We calculated the formation energy, mean nearest-neighbour distance and density of states near the Fermi level for 12 crystals of space group Fmmm, using PBE in Quantum ESPRESSO 7.5, and collected the results in the table that follows. Unlike the other columns, the mean atomic mass follows from the formula alone.

| crystal | formation energy (eV/atom) | mean nearest-neighbour distance (Å) | mean atomic mass (u) | DOS within 0.2 eV of the Fermi level (states/eV per atom) |
|---|---|---|---|---|
| MnFeB | −0.33 | 2.1427 | 40.53 | 0.96 |
| FeNiB | −0.25 | 2.1352 | 41.78 | 0.77 |
| Fe2Ru | 0.17 | 2.4871 | 70.92 | 1.05 |
| NbMo2 | −0.07 | 2.7270 | 94.94 | 0.54 |
| NbReB | −0.38 | 2.3890 | 96.64 | 0.67 |
| TaNb2 | 0.00 | 2.8677 | 122.25 | 1.46 |
| Hf2Nb3 | 0.10 | 2.8346 | 127.14 | 1.59 |
| HfTaSi | −0.64 | 2.6684 | 129.17 | 0.56 |
| W5Mo2 | −0.01 | 2.7496 | 158.73 | 0.49 |
| AgW4 | 0.26 | 2.7345 | 168.65 | 0.55 |
| TaW2 | −0.07 | 2.7514 | 182.88 | 0.46 |
| TaW6 | −0.03 | 2.7483 | 183.43 | 0.39 |

Looking across the table, a higher mean atomic mass tends to come with a larger mean nearest-neighbour distance. The tendency does not hold for every pair. AgW4 has the higher mean atomic mass (168.65 u against 122.25 u for TaNb2), yet its mean nearest-neighbour distance of 2.7345 Å is smaller than that of TaNb2, at 2.8677 Å. If you run down the column, TaNb2 has the largest mean nearest-neighbour distance at 2.8677 Å, and FeNiB has the smallest at 2.1352 Å.